Table of minimum direct gap and volume per atom for crystals that contain potassium

Please find below the minimum direct gap and volume per atom of 10 crystals that contain potassium, which I calculated with WC in ABINIT.

<table>
<tr><th>crystal</th><th>structure</th><th>minimum direct gap (eV)</th><th>volume per atom (Å³)</th></tr>
<tr><td>KMgF3</td><td>cubic perovskite</td><td>7.4</td><td>12.8</td></tr>
<tr><td>KF</td><td>rock salt</td><td>6.2</td><td>18.9</td></tr>
<tr><td>KSrCO3F</td><td>P-6m2</td><td>4.4</td><td>15.9</td></tr>
<tr><td>KLiS</td><td>P4/nmm</td><td>3.2</td><td>21.2</td></tr>
<tr><td>KTaO3</td><td>cubic perovskite</td><td>2.7</td><td>12.7</td></tr>
<tr><td>KLiSe</td><td>P4/nmm</td><td>2.6</td><td>24.0</td></tr>
<tr><td>KLiTe</td><td>P4/nmm</td><td>2.4</td><td>29.4</td></tr>
<tr><td>K2Te</td><td>antifluorite</td><td>2.2</td><td>44.6</td></tr>
<tr><td>KO</td><td>P4_2/mnm</td><td>1.8</td><td>21.7</td></tr>
<tr><td>KGeI3</td><td>cubic perovskite</td><td>0.3</td><td>40.0</td></tr>
</table>

Crystals with a larger volume per atom tend, on the whole, to have a smaller minimum direct gap. An exception can be seen in KF, whose volume per atom (18.9 Å³) is larger than that of KTaO3 (12.7 Å³), while its minimum direct gap (6.2 eV) is larger than that of KTaO3 (2.7 eV). The series KLiS 21.2 Å³, KLiSe 24.0 Å³, KLiTe 29.4 Å³ varies a single element down its group, and the volume per atom grows with each step. Of the crystals in the table, K2Te has the largest volume per atom, at 44.6 Å³, and KTaO3 has the smallest volume per atom, at 12.7 Å³. For KMgF3 and KTaO3, the volume per atom hardly differs (12.8 Å³ against 12.7 Å³), while the minimum direct gap differs clearly (7.4 eV against 2.7 eV).